Below are the work function and density of states near the Fermi level of 9 films with (001) faces. All values were calculated with PBEsol in GPAW 26.7.0. The calculations used crystal structures that had been relaxed beforehand with r2SCAN.

```
crystal     crystal structure    film  work function (eV)  DOS within 0.2 eV of the Fermi level (states/eV per atom)
YS(001)             rock salt  16.4 Å                2.53                                                       0.40
Ta8Au(001)             I4/mmm   5.1 Å                3.81                                                       1.29
YSb(001)            rock salt  12.2 Å                4.16                                                       0.12
PtSn4(001)               Ccce   9.6 Å                4.26                                                       0.54
VC(001)             rock salt  16.5 Å                4.35                                                       0.57
TaAg(001)              P4/nmm   6.0 Å                4.72                                                       2.11
GaP(001)            rock salt  12.7 Å                4.84                                                       0.59
PdSe2(001)               Pa-3  12.5 Å                5.06                                                       0.43
Au8Pt(001)             I4/mmm   8.1 Å                5.06                                                       0.30
```

Among these crystals, the density of states near the Fermi level is highest for TaAg(001) (2.11 states/eV per atom) and lowest for YSb(001) (0.12 states/eV per atom). The density of states near the Fermi level does not follow the work function in any clear way for these crystals.